**Calculated elastic constant C44, mean nearest-neighbour distance and bulk modulus for crystals of two elements**

Here we collect 8 crystals of two elements. For each, the elastic constant C44, mean nearest-neighbour distance and bulk modulus were calculated with PBEsol, using VASP.

| crystal | C44 (GPa) | mean nearest-neighbour distance (Å) | bulk modulus (GPa) |
|---|---|---|---|
| BeO (P4_2/mnm) | 128.70 | 1.618 | 204 |
| BeCl2 (P3_121) | 19.20 | 2.025 | 22 |
| MoB (I4_1/amd) | 227.17 | 2.084 | 329 |
| NiSe (zinc blende) | 14.48 | 2.273 | 102 |
| NiS (rock salt) | 30.53 | 2.327 | 158 |
| TiGe (rock salt) | 5.40 | 2.566 | 121 |
| ScRh3 (Cu3Au type) | 136.76 | 2.738 | 213 |
| AlPt3 (Cu3Au type) | 131.18 | 2.738 | 255 |

- Crystals with a higher bulk modulus mostly have a higher elastic constant C44 as well, although this is a tendency rather than a strict rule.
- Not every pair follows this. Although TiGe has a higher bulk modulus than BeCl2 (121 GPa against 22 GPa), its elastic constant C44 is lower (5.40 GPa against 19.20 GPa).
- For the bulk modulus, the two extremes are MoB, at 329 GPa, and BeCl2, at 22 GPa.